Crystals of space group Pm-3m: refractive index, band gap and longitudinal speed of sound

For 7 crystals of space group Pm-3m, we calculated the refractive index, band gap and longitudinal speed of sound with PBEsol as implemented in Quantum ESPRESSO 7.5. The mean atomic mass follows from the formula alone and does not come from the calculations.

| crystal | mean atomic mass (u) | long-wavelength refractive index | band gap (eV) | longitudinal speed of sound (km/s) |
|---|---|---|---|---|
| Sr3PbS4 | 74.79 | 2.785 | 1.3 | 4.6 |
| K3AgCl4 | 45.87 | 1.750 | 1.8 | 3.7 |
| Ca3PF3 | 29.74 | 1.907 | 2.2 | 6.4 |
| Rb4IBr3 | 88.56 | 1.629 | 4.0 | 2.5 |
| Rb4BrCl3 | 66.02 | 1.562 | 4.7 | 3.0 |
| CsRb3F4 | 58.16 | 1.489 | 5.2 | 3.3 |
| Li4BrCl3 | 26.75 | 1.785 | 5.9 | 4.9 |

Crystals with a higher mean atomic mass tend to have a lower longitudinal speed of sound. A departure from this pattern appears for Sr3PbS4 and CsRb3F4. The mean atomic mass is higher for Sr3PbS4 (74.79 u) than for CsRb3F4 (58.16 u), yet the longitudinal speed of sound is higher for Sr3PbS4 (4.6 km/s) than for CsRb3F4 (3.3 km/s). For the 3 crystals that contain rubidium, the mean longitudinal speed of sound is 2.9 km/s. The remaining crystals average 4.9 km/s. Ca3PF3 shows the highest longitudinal speed of sound, 6.4 km/s. At the other end, Rb4IBr3 has the lowest longitudinal speed of sound, 2.5 km/s.